For 10 crystals of space group Im-3m we collect here the maximum zone-centre phonon frequency without LO shift, elastic constant C11 and transverse speed of sound, obtained from calculations with MACE-MPA-0 in MACE.

```
crystal       max. phonon at Γ, no LO shift (cm⁻¹)  C11 (GPa)  transverse speed of sound (km/s)
Cs4SnPb3Br12                                171.64         44                              1.38
V7Pt                                        290.69        295                              2.70
V7Rh                                        279.16        301                              2.89
Cs4CaPb3Br12                                180.62         43                              1.42
Cs4GePb3Br12                                181.74         44                              1.43
TaW7                                        204.57        577                              2.76
Ta4Co7Ge6                                   295.35        318                              2.98
Ca3Cd8                                      155.54         50                              1.64
Mn3Fe5                                      216.60        155                              3.16
Fe4Co3Ni                                    267.67        257                              3.29
```

Of the crystals in the table, Fe4Co3Ni has the highest transverse speed of sound, at 3.29 km/s, and Cs4SnPb3Br12 the lowest, at 1.38 km/s. There is a general tendency for the transverse speed of sound to be higher where the maximum zone-centre phonon frequency without LO shift is higher. The tendency breaks down for V7Pt and Mn3Fe5: V7Pt has the higher maximum zone-centre phonon frequency without LO shift of the two (290.69 cm⁻¹ against 216.60 cm⁻¹), yet its transverse speed of sound (2.70 km/s) is lower than that of Mn3Fe5 (3.16 km/s). The pair of Cs4CaPb3Br12 and Ca3Cd8 also runs against the trend. The maximum zone-centre phonon frequency without LO shift of Cs4CaPb3Br12 is higher, at 180.62 cm⁻¹ compared with 155.54 cm⁻¹ for Ca3Cd8, but its transverse speed of sound of 1.42 km/s is lower than the 1.64 km/s found for Ca3Cd8. Averaged over the 3 crystals that contain lead, the transverse speed of sound is 1.41 km/s, compared with 2.77 km/s for the remaining ones.